Listed here are 11 crystals that contain chlorine with their mean nearest-neighbour distance, band gap and density. All values were calculated with rev-vdW-DF2 in VASP.

| crystal | structure | mean nearest-neighbour distance (Å) | band gap (eV) | density (g/cm³) |
|---|---|---|---|---|
| RuWP2Cl2 | P-6m2 | 2.47 | 0.000 | 6.605 |
| Sb2PCl | P3m1 | 2.77 | 0.000 | 4.944 |
| FePdAsCl | Pmm2 | 2.48 | 0.000 | 5.710 |
| Ga2NCl | P-6m2 | 2.22 | 0.212 | 3.848 |
| TeCl2 | rutile | 2.65 | 0.736 | 2.896 |
| Cd2PCl | P4mm | 2.64 | 1.029 | 4.995 |
| LaAgNCl | R3m | 2.60 | 1.513 | 6.058 |
| CrCl3 | P3_212 | 2.34 | 1.661 | 2.791 |
| CrAlCl6 | R3 | 2.33 | 1.888 | 2.757 |
| ZnCl2 | C2/m | 2.47 | 4.023 | 3.552 |
| NaCl | Cmcm | 2.76 | 4.482 | 2.136 |

The 3 crystals that contain phosphorus have a mean band gap of 0.343 eV, while the others average 1.814 eV. Where the density is higher, the band gap is in most cases smaller. This does not hold for LaAgNCl and Sb2PCl. The density of LaAgNCl is higher (6.058 g/cm³ against 4.944 g/cm³), while its band gap is larger (1.513 eV against 0.000 eV). An exception of the same kind is Cd2PCl compared with Ga2NCl. Here Cd2PCl has the higher density (4.995 g/cm³ against 3.848 g/cm³ for Ga2NCl), and its band gap is nevertheless larger (1.029 eV against 0.212 eV).